## Crystals of four elements: calculated effective hole mass and minimum optical phonon frequency

The table below lists the calculated effective hole mass and minimum optical phonon frequency of 10 crystals of four elements. All values were obtained with r2SCAN+D3(BJ) in VASP.

```
crystal      structure  hole mass (mₑ)  min. optical phonon at Γ (cm⁻¹)
Mg2In2Te2S3      P-3m1           0.299                            23.39
Ga4TeSe2S         P3m1           0.275                           −31.40
Mg2Ga2Te2S3      P-3m1           0.291                            37.13
HfPtSe2S2         P3m1           1.490                            25.15
GaIn3Se3S         P3m1           0.270                            16.61
H2C4SN          P2_1/c           2.506                            33.06
Al4TeSe2S         P3m1           0.320                            21.98
H4C9N2O           C2/m           1.902                            56.43
GaInSeS2        Cmc2_1           0.827                            32.11
W2Te2SeS          P3m1           0.803                            22.69
```

The effective hole mass ranges from 0.270 mₑ for GaIn3Se3S up to 2.506 mₑ for H2C4SN. The effective hole mass and the minimum optical phonon frequency largely move together, so a larger effective hole mass mostly comes with a higher minimum optical phonon frequency.

Compare HfPtSe2S2 with Mg2Ga2Te2S3. The effective hole mass is larger for HfPtSe2S2 (1.490 mₑ against 0.291 mₑ), but the minimum optical phonon frequency of HfPtSe2S2 is lower (25.15 cm⁻¹ against 37.13 cm⁻¹). Averaged over the 5 crystals that contain tellurium, the effective hole mass is 0.398 mₑ, compared with 1.399 mₑ for the remaining ones. Imaginary phonon frequencies appear in the table as negative values. Where they occur, the structure cannot be regarded as stable in this form.